Calculated minimum direct gaps of crystals that contain oxygen

Calculations with LDA in Quantum ESPRESSO gave the minimum direct gaps of the 18 crystals that contain oxygen shown below. Prior to the calculations, each structure was relaxed using PBEsol. The mean atomic mass follows directly from each formula and is not a calculated quantity.

| crystal | mean atomic mass (u) | minimum direct gap (eV) |
|---|---|---|
| NiCO3 (R-3c) | 23.74 | 1.132 |
| CaO2 (I4/mmm) | 24.03 | 2.928 |
| LiGaO2 (R-3m) | 27.17 | 4.196 |
| ZrTiO4 (P-4m2) | 33.85 | 2.392 |
| LaNbSi2O8 (I-4m2) | 34.66 | 2.453 |
| Mg4HfSnO8 (P2/m) | 37.32 | 3.503 |
| TaNbV2O10 (P4) | 38.27 | 1.731 |
| Sr3TaGa3Si2O14 (P321) | 40.57 | 4.025 |
| YNbO4 (P-4m2) | 40.97 | 2.093 |
| CrIn2O6 (P-31m) | 41.96 | 0.665 |
| Sr2TiSnO6 (Fm-3m) | 43.78 | 3.164 |
| LaScO3 (P3m1) | 46.37 | 3.729 |
| HfTiO4 (P2_12_12) | 48.39 | 2.703 |
| WTeO6 (P4mm) | 50.93 | 1.315 |
| ScZr2AuO6 (Pmm2) | 52.04 | 1.733 |
| Ba4ZrHfTi2O12 (I4/mmm) | 55.34 | 2.348 |
| ZrHfO4 (Pc) | 55.62 | 4.200 |
| La2O3 (P6/mmm) | 65.16 | 1.857 |

The data give no clear trend of mean atomic mass with minimum direct gap. ZrTiO4 and Ba4ZrHfTi2O12 are close in minimum direct gap, at 2.392 eV and 2.348 eV, yet well apart in mean atomic mass, at 33.85 u and 55.34 u.